We calculated the surface energy, work function and density of states near the Fermi level of 14 films that contain carbon. The method was PBE, and the program was GPAW 26.7.0. The results fill the table below.

| crystal | crystal structure | film | surface energy (J/m²) | work function (eV) | DOS within 0.2 eV of the Fermi level (states/eV per atom) |
|---|---|---|---|---|---|
| Si2GeC(11-20) | P3m1 | 10.4 Å | 0.07 | 4.309 | 0.2 |
| SiGeC(11-20) | P3m1 | 5.0 Å | 0.81 | 4.639 | 0.2 |
| ZrTa4C5(010) | Immm | 9.0 Å | 1.52 | 3.433 | 0.3 |
| HfTiC2(11-20) | R-3m | 9.6 Å | 3.46 | 3.566 | 0.3 |
| Nb2WCN2(010) | Amm2 | 13.3 Å | 2.95 | 3.826 | 0.4 |
| HfTaNbC3(110) | I4mm | 4.5 Å | 1.72 | 3.204 | 0.4 |
| NbC(0001) | P6_3/mmc | 8.9 Å | 1.81 | 3.655 | 0.4 |
| Ti2SiC(100) | Pmn2_1 | 6.0 Å | 1.96 | 3.891 | 0.4 |
| TaWCO(11-20) | P3m1 | 4.5 Å | 0.74 | 4.379 | 0.4 |
| ZrTaCN(11-20) | P3m1 | 6.3 Å | 2.86 | 3.649 | 0.5 |
| ZrHfCN(11-20) | P3m1 | 8.0 Å | 2.77 | 3.503 | 0.5 |
| TaVC2(11-20) | R-3m | 7.7 Å | 3.21 | 4.033 | 0.6 |
| Ta2C(10-10) | CdI2 type | 10.8 Å | 3.61 | 3.662 | 0.7 |
| Ta2VC3(001) | Immm | 4.7 Å | 3.56 | 4.196 | 0.8 |

At the top for surface energy stands Ta2C(10-10), with 3.61 J/m². At the bottom stands Si2GeC(11-20), with 0.07 J/m². Crystals with a higher density of states near the Fermi level mostly have a higher surface energy as well. The rule is not strict, though. The tendency does not hold for ZrHfCN(11-20) and HfTiC2(11-20). With 0.5 states/eV per atom against 0.3 states/eV per atom, ZrHfCN(11-20) has the higher density of states near the Fermi level, but with 2.77 J/m² against 3.46 J/m², its surface energy is lower. Group the crystals by whether they contain silicon. The 3 that do have a mean surface energy of 0.95 J/m². The others have 2.56 J/m².